Results for crystals of space group P6_3/mmc (Poisson's ratio and elastic constant C11)

For this table I ran VASP 6.6.1 with rVV10 on 7 crystals of space group P6_3/mmc and took their Poisson's ratio and elastic constant C11 from the output. The mean atomic mass I list is simply worked out from the formula of each crystal.

```
crystal,mean atomic mass (u),Poisson's ratio,C11 (GPa)
BP,20.9,0.23,394.26
MoS2,53.4,0.24,206.75
WS2,82.7,0.23,226.40
MoSe2,84.6,0.24,160.25
WSe2,113.9,0.23,173.95
MoTe2,117.0,0.23,112.29
WTe2,146.3,0.22,119.62
```

Where the mean atomic mass is higher, the elastic constant C11 is mostly lower. An exception I noticed is WS2: its mean atomic mass of 82.7 u is above the 53.4 u of MoS2, but its elastic constant C11, 226.40 GPa, is higher than the 206.75 GPa I get for MoS2.

The elastic constant C11 ranges from 112.29 GPa for MoTe2 up to 394.26 GPa for BP. In WS2 226.40 GPa, WSe2 173.95 GPa, WTe2 119.62 GPa, each step down the group gives a smaller value of elastic constant C11.